The outward shift of the neighbours and maximum shift of a host atom shown below were computed for 7 point defects in crystals that contain aluminium using EAM in LAMMPS 22 Jul 2025.

```
crystal  crystal structure                                             defect  mean outward shift of neighbours (Å)  max. shift of a host atom (Å)
Al5Co2            P6_3/mmc        Co vacancy (12-fold site), cell of 27 atoms                                  0.02                           0.35
Al6CuPt             P4/mmm  Cu-on-Al antisite (site 1 of 3), cell of 32 atoms                                 -0.03                           0.03
AlCu                  R-3m                       Cu vacancy, cell of 31 atoms                                 -0.01                           0.04
Al7Cu                 C2/m         Al vacancy (site 2 of 4), cell of 31 atoms                                 -0.05                           0.15
Al                     hcp                       Al vacancy, cell of 35 atoms                                 -0.04                           0.04
Al5Ni                 Cmmm                Al-on-Ni antisite, cell of 36 atoms                                  0.07                           0.09
TiAl3                 Cmmm                Al-on-Ti antisite, cell of 36 atoms                                 -0.01                           0.02
```

The outward shift of the neighbours does not follow the maximum shift of a host atom in any recognizable way across these crystals.